**Crystals of space group Pm-3 that contain tin: calculated density and lattice parameter a**

Below are density and lattice parameter a for 6 crystals of space group Pm-3 that contain tin. All numbers come from SevenNet-0 calculations run in SevenNet 0.13.0.

```
crystal  density (g/cm³)   a (Å)
V6AlSn               6.4  4.8902
V6SiSn               6.6  4.8372
V6GeSn               7.2  4.8681
V6SnSb               7.5  4.9517
V6SnPb               8.4  4.9909
Nb6GaSn              8.5  5.2671
```

The lattice parameter a mostly follows the density: the higher the one, the larger the other, with some exceptions. V6SiSn and V6AlSn go against this: V6SiSn has the higher density (6.6 g/cm³ against 6.4 g/cm³), yet its lattice parameter a is smaller, 4.8372 Å against 4.8902 Å.